## Computed outward shift of the neighbours and defect formation energy across point defects in crystals that contain oxygen

Here we present outward shift of the neighbours and defect formation energy for 11 point defects in crystals that contain oxygen, all calculated with r2SCAN in VASP 6.6.1.

```json
[
  {"crystal": "KTaO3", "crystal structure": "cubic perovskite", "defect": "Ta vacancy, cell of 39 atoms", "mean outward shift of neighbours (Å)": 0.105, "defect formation energy (eV)": 19.459},
  {"crystal": "BPO4", "crystal structure": "I-4", "defect": "B vacancy, cell of 29 atoms", "mean outward shift of neighbours (Å)": 0.111, "defect formation energy (eV)": 11.926},
  {"crystal": "SnSiO4", "crystal structure": "Cmmm", "defect": "Sn vacancy, cell of 23 atoms", "mean outward shift of neighbours (Å)": 0.116, "defect formation energy (eV)": 9.817},
  {"crystal": "Sr2ZrTiO6", "crystal structure": "I4/m", "defect": "O vacancy (4-fold site), cell of 29 atoms", "mean outward shift of neighbours (Å)": 0.054, "defect formation energy (eV)": 6.763},
  {"crystal": "MgTaNbO6", "crystal structure": "P4_2nm", "defect": "O vacancy (site 2 of 3), cell of 35 atoms", "mean outward shift of neighbours (Å)": 0.150, "defect formation energy (eV)": 6.639},
  {"crystal": "Na2SeO4", "crystal structure": "Fddd", "defect": "Se-on-Na antisite, cell of 28 atoms", "mean outward shift of neighbours (Å)": 0.174, "defect formation energy (eV)": 5.927},
  {"crystal": "Ba2BiSbCl2O4", "crystal structure": "Amm2", "defect": "Cl vacancy (4-fold site), cell of 29 atoms", "mean outward shift of neighbours (Å)": -0.005, "defect formation energy (eV)": 4.430},
  {"crystal": "Ba3HfNb2O9", "crystal structure": "P4/mmm", "defect": "Ba vacancy (site 2 of 2), cell of 29 atoms", "mean outward shift of neighbours (Å)": 0.029, "defect formation energy (eV)": 3.370},
  {"crystal": "ZrHf3O8", "crystal structure": "I-42m", "defect": "Zr-on-Hf antisite (4-fold site), cell of 24 atoms", "mean outward shift of neighbours (Å)": 0.023, "defect formation energy (eV)": 0.312},
  {"crystal": "HfTi4Pb5O15", "crystal structure": "Cm", "defect": "Ti-on-Pb antisite (site 2 of 5), cell of 25 atoms", "mean outward shift of neighbours (Å)": -0.063, "defect formation energy (eV)": -1.554},
  {"crystal": "MgZnO2", "crystal structure": "R3m", "defect": "Mg-on-Zn antisite, cell of 28 atoms", "mean outward shift of neighbours (Å)": -0.017, "defect formation energy (eV)": -2.462}
]
```

The outward shift of the neighbours ranges from -0.063 Å for the Ti-on-Pb antisite in HfTi4Pb5O15 to 0.174 Å for the Se-on-Na antisite in Na2SeO4. Crystals with a higher defect formation energy tend to have a larger outward shift of the neighbours as well. For the Ta vacancy in KTaO3 and the Se-on-Na antisite in Na2SeO4 the pattern is reversed: the Ta vacancy in KTaO3 leads in defect formation energy (19.459 eV against 5.927 eV), yet its outward shift of the neighbours is smaller (0.105 Å against 0.174 Å). On average, the outward shift of the neighbours is -0.004 Å for the 3 crystals that contain hafnium and 0.086 Å for the others.